### Results for sulfur-doped crystals: distance to the site's neighbours and change in volume per atom

Below are distance to the site's neighbours and change in volume per atom for 6 sulfur-doped crystals. All numbers come from our own vdW-DF3-opt1 calculations in Quantum ESPRESSO 7.5.

```
crystal,crystal structure,defect,mean distance to neighbours (Å),change in volume (%)
GeBi2Te4,R-3m,"S-doped, cell of 28 atoms",2.7690,-1.375
InSb,zinc blende,"S-doped, cell of 32 atoms",2.7003,-0.959
CdTe,wurtzite,"S-doped, cell of 36 atoms",2.5846,-1.752
SrPdP,P6_3/mmc,"S-doped, cell of 24 atoms",2.4212,-0.450
SrCuSeF,P4/nmm,"S-doped, cell of 32 atoms",2.3775,-0.856
CaPdBN,P4/nmm,"S-doped, cell of 32 atoms",1.8691,2.475
```

The distance to the site's neighbours is largest for S-doped GeBi2Te4 (2.7690 Å) and smallest for S-doped CaPdBN (1.8691 Å). The table shows the change in volume per atom mostly running against the distance to the site's neighbours: larger distance to the site's neighbours, smaller change in volume per atom. Compare S-doped GeBi2Te4 with S-doped CdTe: the distance to the site's neighbours of S-doped GeBi2Te4 is larger (2.7690 Å against 2.5846 Å), and still its change in volume per atom is larger, at −1.375 % against −1.752 %.